Computed Fermi velocity and density of states near the Fermi level for a set of crystals of three elements

Table 1 gives calculated values of Fermi velocity and density of states near the Fermi level for 15 crystals of three elements. The calculations used optB88-vdW and were run in CP2K. Before these calculations, all structures had been relaxed with r2SCAN. Mean atomic masses are fixed by the composition. They do not depend on the calculations.

| crystal | structure | mean Fermi velocity (×10⁵ m/s) | DOS within 0.2 eV of the Fermi level (states/eV per atom) | mean atomic mass (u) |
|---|---|---|---|---|
| Al2RhIr | P4/mmm | 4.4 | 0.28 | 87.3 |
| InCuPt2 | P4/mmm | 6.1 | 0.26 | 142.1 |
| CdSnAs2 | R-3m | 7.3 | 0.58 | 95.2 |
| AlCuPt2 | P4/mmm | 6.3 | 0.19 | 120.2 |
| ZnPtSi | half-Heusler | 10.1 | 0.39 | 96.2 |
| SrCuO2 | P4/mmm | 6.9 | 0.17 | 45.8 |
| La2GaIn | P4/mmm | 3.2 | 0.61 | 115.6 |
| MgIr2Si | Heusler | 3.1 | 0.46 | 109.2 |
| Nb2CN | P4/mmm | 7.7 | 0.44 | 53.0 |
| CuAgPt2 | P4/mmm | 4.2 | 0.80 | 140.4 |
| TiNbC2 | P4/mmm | 6.2 | 0.33 | 41.2 |
| ZrTiN2 | P4/mmm | 7.1 | 0.43 | 41.8 |
| LiPtSi | half-Heusler | 8.3 | 0.44 | 76.7 |
| PtSiPb | half-Heusler | 8.2 | 0.41 | 143.5 |
| WSiGe | I4mm | 4.8 | 0.16 | 94.9 |

ZnPtSi shows the highest Fermi velocity in the table, with 10.1 ×10⁵ m/s. MgIr2Si lies at the other end, with 3.1 ×10⁵ m/s. Knowing the Fermi velocity of a crystal in this table says little about its mean atomic mass. With 6.3 ×10⁵ m/s and 6.2 ×10⁵ m/s, the Fermi velocities of AlCuPt2 and TiNbC2 are close. Their mean atomic masses of 120.2 u and 41.2 u are not.